For this sheet I ran MS2 calculations in GPAW 26.7.0 on 9 crystals that contain hafnium. The table gives the resulting band gaps. I took the crystal structures from earlier relaxations with PBE. The mean atomic mass is not a result of my calculations. It follows directly from the formula.

| crystal | structure | mean atomic mass (u) | band gap (eV) |
|---|---|---|---|
| Hf2TiCN2 | P-3m1 | 74 | 0.000 |
| HfVW | Imma | 138 | 0.000 |
| HfN | rock salt | 96 | 0.000 |
| HfTiGe2 | Amm2 | 93 | 0.000 |
| HfGeO4 | Cmmm | 53 | 1.756 |
| HfSiO4 | Cmmm | 45 | 2.136 |
| Ba2HfTiO6 | Fm-3m | 60 | 2.713 |
| ZrHfGe2O8 | I-4 | 45 | 4.266 |
| HfO2 | P4_2/nmc | 70 | 4.869 |

Crystals with a larger band gap mostly have a lower mean atomic mass. Not every pair follows this. For HfO2 the band gap is 4.869 eV and for HfSiO4 it is 2.136 eV, so HfO2 has the larger band gap, yet the mean atomic mass of HfO2, 70 u, is higher than that of HfSiO4, 45 u. The mean band gap is 3.148 eV among the 5 crystals that contain oxygen and 0.000 eV among the others.